### Maximum atomic spin moment, density of states near the Fermi level and substitution energy of point defects in crystals that contain nickel

This table collects maximum atomic spin moment, density of states near the Fermi level and substitution energy for 6 point defects in crystals that contain nickel, each calculated with PBEsol in VASP.

```
crystal    crystal structure                      defect  max. spin moment of an atom (μB)  DOS within 0.4 eV of the Fermi level (states/eV per atom)  substitution energy (eV)
MnNi               CsCl type  Ag-doped, cell of 32 atoms                              3.45                                                       0.78                     1.271
MnFeNi5Pt               Immm  Co-doped, cell of 32 atoms                              3.20                                                       0.89                     0.479
CoNiCu4                 R-3m  Pd-doped, cell of 24 atoms                              1.46                                                       1.01                    -0.274
Ni                       fcc  Ta-doped, cell of 27 atoms                              0.56                                                       1.47                    -1.138
Al2NiO4               spinel  Bi-doped, cell of 28 atoms                              1.46                                                       0.30                     0.664
Co3Ni3Pt2               Pmmm  Ru-doped, cell of 32 atoms                              1.82                                                       1.31                     0.667
```

At the top of the range in substitution energy stands Ag-doped MnNi with 1.271 eV. At the bottom stands Ta-doped Ni with -1.138 eV. On the whole, maximum atomic spin moment follows substitution energy: where the substitution energy is higher, the maximum atomic spin moment tends to be larger. The trend does not hold for Bi-doped Al2NiO4 and Co-doped MnFeNi5Pt. Although the substitution energy of Bi-doped Al2NiO4 is higher (0.664 eV versus 0.479 eV), its maximum atomic spin moment is smaller (1.46 μB versus 3.20 μB).

The defects are neutral, and their energies are for atoms exchanged with the pure elements.